# Project table of crystals that contain tantalum with Poisson's ratio, longitudinal speed of sound and basal-plane product of resistivity and mean free path

For this entry we calculated the Poisson's ratio, longitudinal speed of sound and basal-plane product of resistivity and mean free path of 12 crystals that contain tantalum, using PBEsol as implemented in VASP.

| crystal | structure | Poisson's ratio | longitudinal speed of sound (km/s) | basal-plane product of resistivity and mean free path (×10⁻¹⁶ Ω m²) |
|---|---|---|---|---|
| TaNb | CsCl type | 0.3777 | 4.535 | 3.997 |
| TaW2Mo3 | P4/mmm | 0.2974 | 5.624 | 7.895 |
| TiTaCu | P4/nmm | 0.3197 | 4.824 | 6.000 |
| TaVN | P4/nmm | 0.2679 | 6.610 | 8.738 |
| Ta2VN3 | P-6 | 0.2565 | 6.741 | 29.605 |
| ZrTaGe2 | P4/mmm | 0.3140 | 4.878 | 14.496 |
| TiTa2Mo3 | P4/mmm | 0.3837 | 4.975 | 5.357 |
| TaWGe | P3m1 | 0.3384 | 4.331 | 13.844 |
| TiTaW2 | P4/mmm | 0.3691 | 4.587 | 4.789 |
| HfTaC2 | P-3m1 | 0.2380 | 6.169 | 12.227 |
| Ta2Al3Pt | R-3m | 0.2375 | 5.554 | 16.432 |
| Ta3Ru2W | P4/mmm | 0.3447 | 4.940 | 10.742 |

The largest basal-plane product of resistivity and mean free path belongs to Ta2VN3, with 29.605 ×10⁻¹⁶ Ω m², and the smallest basal-plane product of resistivity and mean free path to TaNb, with 3.997 ×10⁻¹⁶ Ω m². Where the basal-plane product of resistivity and mean free path is larger, the Poisson's ratio is usually lower. For TaWGe and TaW2Mo3 the rule breaks down. The basal-plane product of resistivity and mean free path is 13.844 ×10⁻¹⁶ Ω m² for TaWGe and 7.895 ×10⁻¹⁶ Ω m² for TaW2Mo3, while the Poisson's ratio is 0.3384 for TaWGe and 0.2974 for TaW2Mo3, so the Poisson's ratio of TaWGe is higher. Averaged over the 3 crystals that contain titanium, the basal-plane product of resistivity and mean free path is 5.382 ×10⁻¹⁶ Ω m², compared with 13.108 ×10⁻¹⁶ Ω m² for the remaining ones.